Each row is one of 12 crystals of space group P6/mmm that contain boron, and the columns give its volume per atom and phonon-limited resistivity at 300 K as calculated with r2SCAN using the unnamed plane-wave code.

| crystal | volume per atom (Å³) | resistivity from phonons at 300 K (μΩ cm) |
|---|---|---|
| TiB2 | 8.511 | 7 |
| TaB2 | 9.115 | 12 |
| NbB2 | 9.232 | 10 |
| MgB2 | 9.549 | 7 |
| HfB2 | 9.882 | 5 |
| ZrB2 | 10.285 | 5 |
| YB2 | 12.145 | 15 |
| LaRh3B2 | 13.651 | 34 |
| LaIr3B2 | 13.884 | 58 |
| CaPt6B2 | 16.319 | 8 |
| YPt6B2 | 16.340 | 8 |
| SrPt6B2 | 16.755 | 8 |

The phonon-limited resistivity at 300 K does not follow the volume per atom in any clear way here.